### Calculated values of defect formation energy and density of states near the Fermi level across point defects in crystals that contain oxygen

For 7 point defects in crystals that contain oxygen, the defect formation energy and density of states near the Fermi level were calculated with PBE using Quantum ESPRESSO, and the results are collected in the table below.

| crystal | crystal structure | defect | defect formation energy (eV) | DOS within 0.4 eV of the Fermi level (states/eV per atom) |
|---|---|---|---|---|
| PtOsO4 | Cmmm | O interstitial, cell of 25 atoms | 2.51 | 0.50 |
| NbRu3O8 | Cmmm | Ru vacancy (site 2 of 2), cell of 23 atoms | 2.34 | 0.66 |
| MgCd4O5 | Immm | O vacancy (site 1 of 3), cell of 29 atoms | 2.73 | 0.03 |
| V2O3 | R-3c | V interstitial, cell of 41 atoms | 0.82 | 0.76 |
| CaCuO2 | P4/mmm | Ca-on-Cu antisite, cell of 32 atoms | −2.81 | 0.16 |
| MnRu3O8 | C2/m | H interstitial, cell of 25 atoms | −0.28 | 0.57 |
| KLiTi4O8 | F-43m | O vacancy (3-fold site), cell of 27 atoms | 4.35 | 0.51 |

Within this set, knowing the density of states near the Fermi level of a crystal says little about its defect formation energy. The defect formation energy ranges from −2.81 eV for the Ca-on-Cu antisite in CaCuO2 to 4.35 eV for the O vacancy in KLiTi4O8. Only neutral defects are considered, and atoms added or removed are exchanged with the pure elements.